This page collects calculated ionisation energy, electron affinity and minimum direct gap for 8 films with (11-20) faces. The calculations used HSE06 as implemented in VASP 6.6.1. Structures come from an earlier relaxation with r2SCAN.

```json
[
  {"crystal": "B5Sb2AsP2(11-20)", "crystal structure": "R3m", "film": "6.9 Å", "ionisation energy (eV)": 5.5, "electron affinity (eV)": 4.50, "minimum direct gap (eV)": 1.283},
  {"crystal": "CdSiSbN(11-20)", "crystal structure": "P3m1", "film": "5.9 Å", "ionisation energy (eV)": 5.4, "electron affinity (eV)": 3.88, "minimum direct gap (eV)": 1.688},
  {"crystal": "Zn4SeS3(11-20)", "crystal structure": "P3m1", "film": "3.8 Å", "ionisation energy (eV)": 6.9, "electron affinity (eV)": 2.74, "minimum direct gap (eV)": 4.173},
  {"crystal": "Al3GaBiAs3(11-20)", "crystal structure": "R3m", "film": "10.3 Å", "ionisation energy (eV)": 5.0, "electron affinity (eV)": 4.10, "minimum direct gap (eV)": 1.361},
  {"crystal": "Al4SbAsP2(11-20)", "crystal structure": "R3m", "film": "6.1 Å", "ionisation energy (eV)": 5.6, "electron affinity (eV)": 4.83, "minimum direct gap (eV)": 0.735},
  {"crystal": "Sr2Au2AsP(11-20)", "crystal structure": "P-6m2", "film": "4.4 Å", "ionisation energy (eV)": 3.9, "electron affinity (eV)": 2.61, "minimum direct gap (eV)": 1.442},
  {"crystal": "ScGaN2(11-20)", "crystal structure": "P3m1", "film": "8.4 Å", "ionisation energy (eV)": 5.0, "electron affinity (eV)": 2.11, "minimum direct gap (eV)": 2.856},
  {"crystal": "SnPb2Se3(11-20)", "crystal structure": "P-3m1", "film": "8.6 Å", "ionisation energy (eV)": 4.7, "electron affinity (eV)": 3.39, "minimum direct gap (eV)": 1.527}
]
```

At the two ends of the minimum direct gap range are Zn4SeS3(11-20), with 4.173 eV, and Al4SbAsP2(11-20), with 0.735 eV. Crystals with a larger electron affinity mostly have a smaller minimum direct gap. Compare CdSiSbN(11-20) and Sr2Au2AsP(11-20): the electron affinity of CdSiSbN(11-20) is larger (3.88 eV against 2.61 eV), while its minimum direct gap of 1.688 eV is larger than the 1.442 eV of Sr2Au2AsP(11-20). Among the 4 crystals that contain arsenic, the minimum direct gap averages 1.205 eV. The other crystals average 2.561 eV.